## Results for crystals of space group P3m1: mean nearest-neighbour distance and density

Calculated values of mean nearest-neighbour distance and density follow for 13 crystals of space group P3m1. Method: PET-OMAD-S. Program: UPET. Mean atomic mass is included for reference. It is derived from the formula alone.

```
crystal     mean atomic mass (u)  mean nearest-neighbour distance (Å)  density (g/cm³)
BeCd3Se2S2                 71.04                                 2.40             5.01
GaAl3N4                    25.84                                 1.90             4.01
ZnCdTe2                   108.25                                 2.68             5.79
Ga2In2As3P                 78.10                                 2.48             5.23
Al6Sb4AsN                  61.49                                 2.42             4.15
In2BAs3                    77.54                                 2.36             5.55
HfTiC2                     62.59                                 2.16             7.75
Si3C5                      18.04                                 1.73             3.32
Cd8Te3SeS4                 93.08                                 2.58             5.42
ScAl2BSb4                  74.60                                 2.53             4.60
Ge11Pb                     83.84                                 2.49             5.76
Ge7Sn                      78.39                                 2.48             5.37
HfAlCN                     57.87                                 2.14             8.73
```

ZnCdTe2 has the largest mean nearest-neighbour distance in the table, at 2.68 Å. Si3C5 has the smallest, at 1.73 Å. The trend is positive. Crystals whose mean nearest-neighbour distance is larger usually show a higher mean atomic mass. ScAl2BSb4 and Ge7Sn go against this. ScAl2BSb4 has the larger mean nearest-neighbour distance (2.53 Å against 2.48 Å), yet its mean atomic mass is lower: 74.60 u against 78.39 u.